Crystals of three elements: formation energy and linear thermal expansion coefficient at 300 K

Listed are 10 crystals of three elements together with their formation energy and linear thermal expansion coefficient at 300 K. The numbers come from calculations with PET-OMAD-S, run in UPET 0.3.1.

\begin{tabular}{lrrr}
\hline
crystal & structure & formation energy (eV/atom) & linear thermal expansion at 300 K (×10⁻⁶/K) \\
\hline
Na2CdPb & F-43m & -0.152 & 39.25 \\
Li2ZnGe & F-43m & -0.349 & 27.03 \\
NaSnP & P6\_3mc & -0.312 & 25.46 \\
Al2CuAu & P2/m & -0.225 & 21.95 \\
Mg4AgAu3 & Im-3m & -0.511 & 21.36 \\
Li2InPt & F-43m & -0.555 & 16.37 \\
Zn4Te3Se & P-43m & -0.456 & 7.92 \\
TiTa2B6 & R-3m & -0.885 & 6.81 \\
Hf2VB6 & R-3m & -0.915 & 6.74 \\
ZnCdSe2 & R3m & -0.596 & 6.05 \\
\hline
\end{tabular}

By and large, the formation energy and the linear thermal expansion coefficient at 300 K rise together here: where the formation energy is higher, the linear thermal expansion coefficient at 300 K is usually larger too. Compare Al2CuAu with Li2ZnGe. The formation energy is −0.225 eV/atom for Al2CuAu and −0.349 eV/atom for Li2ZnGe, so Al2CuAu has the higher formation energy. Even so, its linear thermal expansion coefficient at 300 K is smaller: 21.95 ×10⁻⁶/K against 27.03 ×10⁻⁶/K. The linear thermal expansion coefficient at 300 K spans a range from 6.05 ×10⁻⁶/K for ZnCdSe2 up to 39.25 ×10⁻⁶/K for Na2CdPb, which mark the smallest and largest values in the set.